Using VASP with PBEsol, we calculated the work function, mean nearest-neighbour distance and net spin moment per atom of 7 films with (100) faces. Here are the numbers.

| crystal | crystal structure | film | work function (eV) | mean nearest-neighbour distance (Å) | net moment per atom (μB) |
|---|---|---|---|---|---|
| VAl3(100) | I4/mmm | 3.7 Å | 4.44 | 2.632 | 0.4 |
| AlCoRu(100) | I4mm | 4.3 Å | 4.30 | 2.438 | 0.5 |
| Fe2Ni3(100) | – | 7 Å, Fe at the surface | 4.40 | 2.395 | 1.5 |
| CeFeSi(100) | P4/nmm | 8.0 Å | 3.31 | 2.390 | 0.0 |
| Co6Ir(100) | C2/m | 4.1 Å | 4.74 | 2.374 | 1.5 |
| Fe4Ni(100) | C2/m | 5.7 Å | 4.20 | 2.361 | 2.3 |
| FeCo(100) | Cmmm | 7.0 Å | 4.16 | 2.361 | 2.3 |

The mean nearest-neighbour distance barely differs between Fe2Ni3(100) (2.395 Å) and CeFeSi(100) (2.390 Å), yet the net spin moment per atom is 1.5 μB for the first and 0.0 μB for the second. Broadly speaking, the crystals whose mean nearest-neighbour distance is larger are the ones whose net spin moment per atom is smaller. One exception is AlCoRu(100) compared with CeFeSi(100): AlCoRu(100) has the larger mean nearest-neighbour distance of the two (2.438 Å against 2.390 Å), yet its net spin moment per atom is larger (0.5 μB against 0.0 μB).